### Density of states near the Fermi level and change in volume per atom of point defects in crystals that contain cobalt from calculation

For 10 point defects in crystals that contain cobalt, the density of states near the Fermi level and change in volume per atom given below were calculated with PBE using Quantum ESPRESSO.

| crystal | crystal structure | defect | DOS within 0.4 eV of the Fermi level (states/eV per atom) | change in volume (%) |
|---|---|---|---|---|
| Co9S8 | Fm-3m | I-doped, cell of 34 atoms | 0.5 | 3.8 |
| CoNi2Si6 | P-3m1 | 12.5% Cu | 0.2 | 1.1 |
| Fe3Co | P4/mmm | 12.5% Pd | 0.6 | 1.7 |
| CoNiPd2 | P4/mmm | 12.5% Cu | 1.4 | 0.2 |
| Co | hcp | 4.17% Fe, −3% biaxial strain in the (0001) plane | 1.0 | 0.5 |
| Ta2Co | I4/mcm | 25% Fe, −1% biaxial strain in the (001) plane | 1.0 | 0.6 |
| TiAlCoNi | P4mm | 12.5% W | 0.9 | -1.3 |
| TiCoSi | P-62m | 11.1% As | 0.8 | 0.5 |
| LiCoO2 | P4/mmm | 12.5% F | 0.7 | 2.4 |
| Co3S4 | Fd-3m | 6.25% Se | 0.7 | 1.0 |

Of all entries, CoNiPd2 with 12.5% Cu has the highest density of states near the Fermi level (1.4 states/eV per atom) and CoNi2Si6 with 12.5% Cu has the lowest (0.2 states/eV per atom). A larger change in volume per atom tends to go with a lower density of states near the Fermi level in this table. LiCoO2 with 12.5% F and CoNi2Si6 with 12.5% Cu go against this tendency: LiCoO2 with 12.5% F has the larger change in volume per atom (2.4 % against 1.1 %), yet its density of states near the Fermi level, 0.7 states/eV per atom, is higher than that of CoNi2Si6 with 12.5% Cu, 0.2 states/eV per atom.